This table gives calculated lattice parameter a and density for 9 crystals with the rock-salt structure. The method is TPSS, and the calculations were done in VASP. No calculation lies behind the mean atomic mass. It follows directly from the formula.

```
crystal   a (Å)  mean atomic mass (u)  density (g/cm³)
ZrB      4.8967                    51            5.772
YAs      5.8189                    82            5.523
YBi      6.3073                   149            7.886
PbSe     6.1789                   143            7.981
BaSe     6.6491                   108            4.887
ScP      5.3128                    38            3.363
YP       5.6715                    60            4.365
BiSb     6.3631                   165            8.527
YSb      6.1927                   105            5.892
```

The lattice parameter a is largest for BaSe, at 6.6491 Å, and smallest for ZrB, at 4.8967 Å. There is a broad trend in the table. A larger lattice parameter a tends to go with a higher mean atomic mass, though not in every case. Compare BaSe with YBi. With 6.6491 Å against 6.3073 Å, BaSe has the larger lattice parameter a. Its mean atomic mass, however, is lower, at 108 u against 149 u. Down the group, the lattice parameter a rises at each step: YP 5.6715 Å, YAs 5.8189 Å, YSb 6.1927 Å, YBi 6.3073 Å.